Point defects in crystals that contain titanium and their distance to the site's neighbours, density of states near the Fermi level and change in volume per atom

r2SCAN+D3(BJ) calculations performed in the unnamed plane-wave code provide the distance to the site's neighbours, density of states near the Fermi level and change in volume per atom of the 12 point defects in crystals that contain titanium collected here.

| crystal | crystal structure | defect | mean distance to neighbours (Å) | DOS within 0.4 eV of the Fermi level (states/eV per atom) | change in volume (%) |
|---|---|---|---|---|---|
| Ti3In | P6_3/mmc | Zn-doped, cell of 24 atoms | 2.860 | 1.129 | -1.6 |
| TiMo3Te2Se6 | Imm2 | Br-doped, cell of 24 atoms | 2.585 | 0.303 | -0.9 |
| Ti2GaC | P6_3/mmc | Si-doped, cell of 32 atoms | 2.904 | 0.339 | -0.7 |
| ZrTiSe4 | P2/m | Cl-doped, cell of 24 atoms | 2.677 | 0.367 | -0.2 |
| TiS | WC type | Cl-doped, cell of 54 atoms | 2.503 | 0.272 | 0.1 |
| TiPt2SnSe8 | P3m1 | Sb-doped, cell of 48 atoms | 2.731 | 0.231 | 0.3 |
| TiRu | CsCl type | Nb-doped, cell of 32 atoms | 2.660 | 0.297 | 0.6 |
| Ti | Cmmm | 4.17% Hf, +3% biaxial strain in the (10-10) plane | 3.032 | 1.006 | 0.7 |
| TiTe2 | CdI2 type | Al-doped, cell of 27 atoms | 2.763 | 0.401 | 0.9 |
| TiPdMoS6 | Cm | As-doped, cell of 27 atoms | 2.558 | 0.241 | 1.0 |
| TiSe2 | CdI2 type | 11.1% Hf | 2.632 | 0.278 | 1.9 |
| Ba3TiTa2O9 | P-3m1 | Cl-doped, cell of 45 atoms | 2.396 | 0.263 | 2.7 |

A higher density of states near the Fermi level is, for most entries, accompanied by a larger distance to the site's neighbours. This does not apply to every pair. Br-doped TiMo3Te2Se6 has a higher density of states near the Fermi level than Sb-doped TiPt2SnSe8 (0.303 states/eV per atom and 0.231 states/eV per atom) and nevertheless a smaller distance to the site's neighbours (2.585 Å and 2.731 Å). The distance to the site's neighbours ranges from 2.396 Å for Cl-doped Ba3TiTa2O9 to 3.032 Å for Ti with 4.17% Hf.